**Computed density and volume per atom of elemental crystals**

In this experiment 13 elemental crystals were calculated with PBEsol in ABINIT, and their density and volume per atom are set out below.

```
crystal,structure,density (g/cm³),volume per atom (Å³)
Pd,hcp,12.09,14.62
Ga,Cmcm,6.45,17.95
In,hcp,7.44,25.64
Ga,C2/c,6.41,18.07
Sb,I4/mmm,7.68,26.33
Sr,fcc,2.79,52.15
Cs,fcc,2.01,109.88
V,bcc,6.53,12.95
Co,hcp,9.37,10.45
Te,P3_121,6.60,32.09
Nb,bcc,8.77,17.60
Sb,Pmma,7.06,28.65
Ba,bcc,3.85,59.16
```

Of the crystals in the table, Pd has the highest density, at 12.09 g/cm³, and Cs the lowest, at 2.01 g/cm³. On the whole, the volume per atom is smaller where the density is higher. An exception is Sb (I4/mmm): its density is higher than that of V (7.68 g/cm³ against 6.53 g/cm³), yet its volume per atom is larger (26.33 Å³ against 12.95 Å³). Sb (I4/mmm) takes up more room per atom than V, yet it is denser. The reason is that its atoms are heavier on average, 121.8 u as opposed to 50.9 u.